### Crystals of space group Cm that contain tin: lattice parameter b, effective hole mass and mean nearest-neighbour distance

For 6 crystals of space group Cm that contain tin, the lattice parameter b, effective hole mass and mean nearest-neighbour distance were calculated with GFN1-xTB using tblite. The results are collected in the following table.

```
crystal    b (Å)  hole mass (mₑ)  mean nearest-neighbour distance (Å)
Si5Ge6Sn    4.07            0.16                                2.463
Si7Ge8Sn    4.06            0.18                                2.463
Si9Sn       4.00            0.26                                2.422
Ge5SnC6     3.27            0.48                                1.987
Si4GeSnC6   3.20            0.89                                1.929
Si6GeSnC8   3.19            0.83                                1.931
```

The effective hole mass ranges from 0.16 mₑ for Si5Ge6Sn to 0.89 mₑ for Si4GeSnC6. There is a general tendency for the mean nearest-neighbour distance to be smaller in crystals whose effective hole mass is larger. Taking the 3 crystals that contain carbon as a group gives a mean effective hole mass of 0.73 mₑ, compared with 0.20 mₑ for the rest of the table.